### Calculated substitution energy and density of states near the Fermi level of platinum-doped crystals that contain palladium

Below, 8 platinum-doped crystals that contain palladium are compared by their substitution energy and density of states near the Fermi level, each calculated with HSE06 as implemented in the unnamed code.

```
crystal	crystal structure	defect	substitution energy (eV)	DOS within 0.4 eV of the Fermi level (states/eV per atom)
InPd3	I4/mmm	Pt-doped, cell of 32 atoms	0.2	0.29
CuPd	CsCl type	Pt-doped, cell of 32 atoms	0.8	0.40
Pd2Si	P-62m	Pt-doped, cell of 27 atoms	-0.1	0.17
TaPd3	I4/mmm	Pt-doped, cell of 36 atoms	-0.5	0.28
Ti2Pd	I4/mmm	Pt-doped, cell of 27 atoms	-0.9	0.50
AlPd	P2_13	Pt-doped, cell of 32 atoms	-0.4	0.23
In3Pd2	P-3m1	Pt-doped, cell of 30 atoms	0.0	0.23
In7Pd3	Im-3m	Pt-doped, cell of 40 atoms	-0.1	0.19
```

Within this table, the substitution energy and the density of states near the Fermi level show no clear relation to each other. At one end of the range sits Pt-doped CuPd, with a substitution energy of 0.8 eV. At the other end is Pt-doped Ti2Pd, with −0.9 eV.

Each defect is treated as neutral, and its energy is for atoms exchanged with the pure elements.